**Results for crystals of two elements: density of states near the Fermi level and Fermi velocity**

This table covers 6 crystals of two elements. For each it gives density of states near the Fermi level and Fermi velocity, as calculated with M11-L using VASP. The geometries come from an earlier relaxation with r2SCAN.

\begin{tabular}{lrrr}
\hline
crystal & structure & DOS within 0.2 eV of the Fermi level (states/eV per atom) & mean Fermi velocity (×10⁵ m/s) \\
\hline
NbMo & CsCl type & 0.750 & 6.484 \\
NbMo & Cmmm & 0.775 & 6.100 \\
NbMo & R-3m & 0.846 & 5.808 \\
TaS & I4\_1md & 0.501 & 4.865 \\
NbS & I4\_1md & 0.608 & 4.132 \\
VS & I4\_1md & 0.916 & 2.422 \\
\hline
\end{tabular}

At 0.916 states/eV per atom, the density of states near the Fermi level of VS is the highest here. The density of states near the Fermi level of TaS, 0.501 states/eV per atom, is the lowest. The density of states near the Fermi level and the Fermi velocity show no clear relation here. Going down the group in VS 0.916 states/eV per atom, NbS 0.608 states/eV per atom, TaS 0.501 states/eV per atom, the density of states near the Fermi level falls at each step.